## A table of films that contain carbon and their mean nearest-neighbour distance, work function and surface energy

We calculated the mean nearest-neighbour distance, work function and surface energy of 16 films that contain carbon. The method was PBEsol, and the program was the unnamed code. The results fill the table below.

```
crystal        crystal structure    film  mean nearest-neighbour distance (Å)  work function (eV)  surface energy (J/m²)
TiC(001)               rock salt   6.4 Å                               2.1106               4.539                    2.0
SiC2(11-20)                 P3m1   4.4 Å                               1.6382               4.948                    2.1
SiC(11-20)                   R3m   6.2 Å                               1.7322               4.837                    2.8
NbVC2(11-20)               P-6m2   5.9 Å                               1.9902               3.723                    2.7
HfTa4C5(100)                C2/m  13.7 Å                               2.1339               4.464                    3.9
Hf2TiC3(010)                Cmmm  20.3 Å                               2.2134               4.277                    1.9
HfNbCN(11-20)                R3m   9.5 Å                               2.1400               3.407                    3.1
Si3C(11-20)                  R3m   6.8 Å                               1.9815               4.810                    1.1
Hf3CN2(001)                 Immm   4.8 Å                               2.2125               2.990                    3.0
TiNbCN(010)                 C2/m   7.7 Å                               2.0703               3.605                    3.2
Ti3CN2(100)                 C2/m   4.5 Å                               2.0556               3.822                    3.7
Zr2CS(11-20)            P6_3/mmc   8.5 Å                               2.3174               3.245                    2.5
Cr2GaC(10-10)           P6_3/mmc  12.3 Å                               2.0945               3.997                    2.8
TaC(110)               rock salt  11.0 Å                               2.1711               4.158                    3.6
Zr3C2N(10-10)              P-31m  14.6 Å                               2.2387               3.314                    2.9
Si2GeC(11-20)               P3m1   8.5 Å                               2.0024               4.376                    0.4
```

In most cases, the crystal with the larger work function has the smaller mean nearest-neighbour distance. HfTa4C5(100) and NbVC2(11-20) go against the trend. The work function is 4.464 eV for HfTa4C5(100) and 3.723 eV for NbVC2(11-20). But the mean nearest-neighbour distance is 2.1339 Å for HfTa4C5(100) and 1.9902 Å for NbVC2(11-20), so it is larger for HfTa4C5(100). Zr2CS(11-20) has the largest mean nearest-neighbour distance in the table, at 2.3174 Å. SiC2(11-20) has the smallest, at 1.6382 Å.